We calculated the density and band gap of 10 crystals of space group Cc with r2SCAN, using VASP. The results are shown in the table below.

```
crystal,density (g/cm³),band gap (eV)
Nb2AsP,7.24,0.00
TaNb3P4,7.63,0.00
InAuSn3,8.80,0.00
ZnSnSbP,5.24,0.53
AlGa2Sb3,5.06,0.90
Na4CuO3,3.00,0.94
TiSeS,3.19,1.43
Ti2N2O,4.43,1.71
GaAl3As4,4.09,1.79
Al3GaP4,2.79,1.92
```

As a rule, crystals with a higher density have a smaller band gap, though the rule does not hold in every case. Ti2N2O does not follow this pattern. Its density of 4.43 g/cm³ is higher than the 3.00 g/cm³ of Na4CuO3, yet its band gap, 1.71 eV, is larger than that of Na4CuO3 (0.94 eV). Among these crystals, the density is highest for InAuSn3, where it reaches 8.80 g/cm³. It is lowest for Al3GaP4, at 2.79 g/cm³.